We calculated the electron affinity, band gap and ionisation energy of 12 films with (110) faces with r2SCAN, using VASP 6.6.1. The results are collected in the table. Structural relaxation was done beforehand, with PBE.

```
crystal,crystal structure,film,electron affinity (eV),band gap (eV),ionisation energy (eV)
KBH4(110),F-43m,7.1 Å,0.8,5.824,6.64
CaO(110),rock salt,6.8 Å,1.1,2.724,3.85
BaS(110),rock salt,13.7 Å,1.8,2.222,3.99
MgO(110),rock salt,10.5 Å,2.3,2.579,4.85
SiO2(110),C222_1,4.4 Å,2.5,6.206,8.75
SiGe(110),zinc blende,"6.0 Å, H-capped",3.1,1.795,4.91
PbTe(110),rock salt,18.6 Å,3.9,1.068,4.97
InSb(110),zinc blende,14.1 Å,4.1,0.677,4.74
GaP(110),zinc blende,11.7 Å,4.1,1.460,5.58
CaV2O6(110),C2/m,3.5 Å,4.5,2.919,7.37
NaAgSe(110),–,"10 Å, Ag at the surface",4.8,0.877,5.71
AlAs(110),zinc blende,6.1 Å,5.0,0.576,5.60
```

The band gap ranges from 0.576 eV for AlAs(110) to 6.206 eV for SiO2(110). As a rule, the band gap is smaller where the electron affinity is larger, though the rule is not strict. One exception is CaV2O6(110). Its electron affinity is larger than that of SiGe(110) (4.5 eV against 3.1 eV), and still its band gap, at 2.919 eV, is larger than that of SiGe(110), at 1.795 eV. SiO2(110) and CaO(110) form a further exception. Of the two, SiO2(110) has the larger electron affinity, 2.5 eV versus 1.1 eV for CaO(110). Its band gap, however, is larger: 6.206 eV for SiO2(110) and 2.724 eV for CaO(110). The mean band gap is 3.607 eV for the 4 crystals that contain oxygen and 1.812 eV for all others.